Calculated maximum gap near the Fermi level, substitution energy and maximum atomic spin moment for boron-doped crystals that contain oxygen

What follows is a table of maximum gap near the Fermi level, substitution energy and maximum atomic spin moment for 10 boron-doped crystals that contain oxygen, all of it calculated with PBEsol in VASP 6.6.1.

| crystal | crystal structure | defect | max. gap near the Fermi level (eV) | substitution energy (eV) | max. spin moment of an atom (μB) |
|---|---|---|---|---|---|
| GeC3O8 | C2 | B-doped, cell of 24 atoms | 4.1 | -2.7 | 0.12 |
| Si2N2O | Cmc2_1 | B-doped, cell of 30 atoms | 4.8 | 3.0 | 0.17 |
| SiO2 | C222_1 | B-doped, cell of 36 atoms | 5.3 | 4.1 | 0.20 |
| SrSO3 | P2_1/m | B-doped, cell of 30 atoms | 4.6 | -0.6 | 0.21 |
| SiGeN2O | P2_1 | B-doped, cell of 30 atoms | 3.5 | 3.0 | 0.25 |
| SnSiO4 | Cmmm | B-doped, cell of 24 atoms | 1.7 | 4.4 | 0.29 |
| ZnSi2SnO7 | C2 | B-doped, cell of 33 atoms | 2.7 | 3.8 | 0.37 |
| ScGaSiGeO7 | P1 | B-doped, cell of 44 atoms | 3.3 | 0.5 | 0.39 |
| Sc2Ge2O7 | C2/m | B-doped, cell of 33 atoms | 3.6 | 0.8 | 0.41 |
| CaSiO3 | P-1 | B-doped, cell of 30 atoms | 4.4 | 3.8 | 0.42 |

The substitution energies range from -2.7 eV for B-doped GeC3O8 up to 4.4 eV for B-doped SnSiO4. There is no obvious pattern connecting the substitution energy with the maximum atomic spin moment in this set. Averaging the substitution energy gives 3.2 eV for the 7 crystals that contain silicon and -0.8 eV for all the others.